Crystals that contain titanium, calculated density and mean nearest-neighbour distance

Below are calculated values of the density and mean nearest-neighbour distance for 14 crystals that contain titanium. The method throughout was SCAN, run in VASP 6.6.1. The mean atomic mass is not a calculated result. It follows directly from the formula.

| crystal | density (g/cm³) | mean nearest-neighbour distance (Å) | mean atomic mass (u) |
|---|---|---|---|
| Ti2TaAl6 (C222) | 4.9 | 2.6996 | 49 |
| TiAl6W (Cmmm) | 5.4 | 2.6764 | 49 |
| TiNbGe4 (F222) | 7.5 | 2.6287 | 72 |
| TiPtSiGe (Pmn2_1) | 9.2 | 2.5299 | 86 |
| TiGe (zinc blende) | 4.1 | 2.5172 | 60 |
| HfTiSiC (Pmn2_1) | 7.8 | 2.2615 | 67 |
| Zr2Hf2TiN5 (R-3m) | 9.7 | 2.2276 | 66 |
| ZrTiN2 (P-6m2) | 6.4 | 2.1923 | 42 |
| TiNb5N6 (Cmmm) | 7.7 | 2.1692 | 50 |
| HfTi2W3N6 (P3m1) | 12.5 | 2.1644 | 76 |
| Ti3Nb2C2N3 (R3m) | 6.4 | 2.1610 | 40 |
| TiNbN2 (P4/mmm) | 6.9 | 2.1583 | 42 |
| MgTiN2 (R-3m) | 4.3 | 2.1076 | 25 |
| MgTi2O4 (spinel) | 4.1 | 1.9737 | 26 |

Splitting the table, the 3 crystals that contain hafnium average 10.0 g/cm³ in density, and the rest average 6.1 g/cm³. There is a general tendency in the table for a higher mean atomic mass to go with a higher density, although it does not hold for every pair. Compare TiGe and Ti3Nb2C2N3. Although TiGe has the higher mean atomic mass (60 u, with 40 u for Ti3Nb2C2N3), its density is lower, at 4.1 g/cm³ against 6.4 g/cm³. The atoms of TiGe are heavier than those of Ti3Nb2C2N3 but occupy 24.6 Å³ each against 10.3 Å³. The extra room is what makes TiGe the less dense crystal.